Band gaps for a set of crystals of space group P-3m1

Given below are band gaps of 13 crystals of space group P-3m1, as calculated with r2SCAN using GPAW. Relaxation of the structures was done earlier, with rev-vdW-DF2, a different method. The mean atomic mass is not a calculated result. It follows from the formula.

| crystal | mean atomic mass (u) | band gap (eV) |
|---|---|---|
| CdH2O2 | 29.3 | 2.2 |
| BSbN2 | 40.1 | 1.7 |
| Ga2Cd2O5 | 49.4 | 1.2 |
| Ge5Se6S4 | 64.3 | 0.0 |
| Mo2TeS3 | 69.3 | 0.3 |
| Ge2Sb2Se5 | 87.1 | 0.2 |
| ZrSnSe4 | 87.6 | 0.6 |
| Hf2TiSe6 | 97.6 | 0.1 |
| ReSeS | 99.1 | 0.0 |
| Ga2Ge2Te5 | 102.5 | 0.0 |
| TaMoTe3Se | 123.1 | 0.0 |
| Tl2PbC2 | 128.0 | 0.0 |
| PtTeSe | 133.9 | 0.0 |

- A mean band gap of 0.1 eV is found for the 7 crystals that contain selenium, against 0.9 eV for the rest.
- A higher mean atomic mass mostly goes with a smaller band gap here.
- The trend is not followed by Hf2TiSe6 and Ge5Se6S4. The mean atomic mass of Hf2TiSe6 is higher (97.6 u, against 64.3 u for Ge5Se6S4), while the band gap of Hf2TiSe6, at 0.1 eV, is larger than the 0.0 eV of Ge5Se6S4.